### Distance to the site's neighbours and change in volume per atom for a set of point defects in crystals that contain silicon

In the table below, 9 point defects in crystals that contain silicon are listed together with their distance to the site's neighbours and change in volume per atom, which were calculated with PBEsol using Quantum ESPRESSO.

| crystal | crystal structure | defect | mean distance to neighbours (Å) | change in volume (%) |
|---|---|---|---|---|
| ZrTiSi4 | F222 | 25% As | 2.91 | 2.521 |
| Zr4Co7Si6 | Im-3m | 16.7% Sn | 2.74 | 3.832 |
| Co4Si3Ge | R3 | 25% Pt | 2.63 | 8.290 |
| Co3IrSi4 | R3 | 25% Ge | 2.62 | 2.656 |
| MoSi2 | P6_222 | V-doped, cell of 27 atoms | 2.57 | −0.634 |
| Si3Ge | Cmcm | 8.33% P | 2.38 | −0.867 |
| Si7Ge | R3m | Co-doped, cell of 32 atoms | 2.21 | −1.330 |
| HfCo2Si2 | I4/mmm | 25% Fe | 2.21 | 0.489 |
| Si | P6_3/mmc | 6.25% N, −1.5% biaxial strain in the (0001) plane | 2.03 | −4.177 |

Crystals with a larger change in volume per atom mostly have a larger distance to the site's neighbours as well. This does not hold for Co4Si3Ge with 25% Pt and ZrTiSi4 with 25% As. The change in volume per atom of Co4Si3Ge with 25% Pt is larger (8.290 % against 2.521 %), but its distance to the site's neighbours is smaller (2.63 Å against 2.91 Å). The smallest distance to the site's neighbours is obtained for Si with 6.25% N, with 2.03 Å, and the largest for ZrTiSi4 with 25% As, with 2.91 Å.